### The volume per atom and formation energy of crystals of space group Cm that contain oxygen

I ran PBEsol calculations in VASP for 14 crystals of space group Cm that contain oxygen, and the table below gives the volume per atom and formation energy that came out of them. The mean atomic mass in the table is not a result of the calculations but follows directly from the formula.

| crystal | mean atomic mass (u) | volume per atom (Å³) | formation energy (eV/atom) |
|---|---|---|---|
| Li7AgO4 | 18.37 | 9.17 | -1.5834 |
| MgVSbO6 | 32.56 | 11.67 | -2.0836 |
| ZrTiN2O | 36.62 | 10.83 | -2.1035 |
| MgZr2ZnO6 | 36.81 | 10.92 | -2.8792 |
| Y2SiSnO7 | 39.69 | 14.23 | -2.9194 |
| MgZn4CdO6 | 41.19 | 12.50 | -1.6114 |
| Zn2GeO3 | 41.90 | 12.46 | -1.2932 |
| CsLiMoO4 | 42.83 | 22.40 | -2.0995 |
| TaNbGa2O8 | 45.11 | 12.47 | -2.4848 |
| Ba2SrTi4PbO12 | 47.65 | 12.45 | -3.0261 |
| TaVCdO6 | 48.92 | 12.54 | -2.3272 |
| MgZn2HgO4 | 52.46 | 13.09 | -1.4438 |
| LaScTa2O8 | 56.15 | 13.28 | -3.2291 |
| LaLuY2O6 | 58.77 | 13.75 | -3.5781 |

Of all the crystals in the table, CsLiMoO4 has the largest volume per atom, at 22.40 Å³, while Li7AgO4 has the smallest, at 9.17 Å³. The mean atomic mass and the volume per atom broadly go together here, so that a higher mean atomic mass usually comes with a larger volume per atom. Ba2SrTi4PbO12 and Y2SiSnO7 go against the trend. With a mean atomic mass of 47.65 u, Ba2SrTi4PbO12 lies above Y2SiSnO7 at 39.69 u, while its volume per atom is smaller, at 12.45 Å³ against 14.23 Å³. MgZn2HgO4 and CsLiMoO4 go against it too, since MgZn2HgO4 has the higher mean atomic mass (52.46 u against 42.83 u) and yet its volume per atom is smaller than that of CsLiMoO4 (13.09 Å³ against 22.40 Å³).